Each row is one of 7 films that contain tin, and the columns give the band gap, electron affinity and ionisation energy. The numbers are calculated, using revPBE as implemented in SIESTA 5.4.2. One thing to keep in mind is that the structures were relaxed with PBEsol before these calculations were done.

\begin{tabular}{lrrrrr}
\hline
crystal & crystal structure & film & band gap (eV) & electron affinity (eV) & ionisation energy (eV) \\
\hline
SnO2(001) & rutile & 4.8 Å & 0.468 & 5.35 & 5.822 \\
MgSnAs2(11-20) & R3m & 4.3 Å & 1.363 & 3.92 & 5.280 \\
Si2Ge3Sn(11-20) & P3m1 & 4.1 Å, H-capped & 2.196 & 2.66 & 4.856 \\
Mg2SiSnN4(100) & I-4 & 11.8 Å & 0.205 & 4.65 & 4.851 \\
Sr2HfSnO6(100) & I4/m & 5.7 Å & 3.126 & 1.72 & 4.846 \\
Si5Sn(11-20) & P3m1 & 6.0 Å, H-capped & 1.548 & 3.22 & 4.764 \\
ZnBeGeSnP4(100) & I-4 & 8.1 Å & 0.758 & 3.99 & 4.745 \\
\hline
\end{tabular}

- If you scan the band gap column, the top value belongs to Sr2HfSnO6(100) with 3.126 eV and the bottom value to Mg2SiSnN4(100) with 0.205 eV.
- The electron affinity and the band gap mostly pull in opposite directions here. Where the electron affinity is larger, the band gap is usually smaller.
- SnO2(001) and Mg2SiSnN4(100) go against the trend. SnO2(001) has the larger electron affinity of the two (5.35 eV versus 4.65 eV), but its band gap of 0.468 eV is larger than the 0.205 eV we get for Mg2SiSnN4(100).